This table gives 10 point defects in crystals that contain aluminium with their maximum gap near the Fermi level and substitution energy, calculated in VASP with PBE.

| crystal | crystal structure | defect | max. gap near the Fermi level (eV) | substitution energy (eV) |
|---|---|---|---|---|
| Al2SbAs | P3m1 | Ge-doped, cell of 36 atoms | 0.247 | 0.556 |
| AlGa2SbAs2 | Cm | Ge-doped, cell of 36 atoms | 0.254 | 0.546 |
| AlGaCu2Se4 | I-4 | Te-doped, cell of 32 atoms | 0.397 | 0.635 |
| AlInCu2S4 | I-4 | Pb-doped, cell of 32 atoms | 0.609 | 1.885 |
| Al4Sb2AsP | R3m | Si-doped, cell of 32 atoms | 0.680 | 1.614 |
| Al5GaAs6 | Cm | Si-doped, cell of 36 atoms | 0.971 | 1.860 |
| GaAlN2 | C222 | Pb-doped, −0.5% biaxial strain in the (110) plane, cell of 32 atoms | 1.501 | 6.339 |
| AlGaCdS4 | P2 | Hg-doped, cell of 28 atoms | 2.094 | 1.042 |
| Sc2AlGaO6 | R3 | Sn-doped, cell of 40 atoms | 2.997 | 2.466 |
| LaSc2AlO6 | R3 | Cd-doped, cell of 40 atoms | 3.920 | 5.781 |

The substitution energy of Pb-doped GaAlN2, 6.339 eV, is the highest in the table. That of Ge-doped AlGa2SbAs2, 0.546 eV, is the lowest. A higher substitution energy generally goes with a larger maximum gap near the Fermi level here, though not in every case. Pb-doped AlInCu2S4 and Hg-doped AlGaCdS4 go against this: Pb-doped AlInCu2S4 has the higher substitution energy (1.885 eV against 1.042 eV) but the smaller maximum gap near the Fermi level (0.609 eV against 2.094 eV). Pb-doped GaAlN2 is another exception: its substitution energy is higher than that of Sn-doped Sc2AlGaO6 (6.339 eV against 2.466 eV), yet its maximum gap near the Fermi level is smaller (1.501 eV against 2.997 eV). Mean substitution energy: 0.905 eV for the 3 crystals that contain antimony, 2.858 eV for the others. The defect energies are for neutral defects, with atoms exchanged with the pure elements.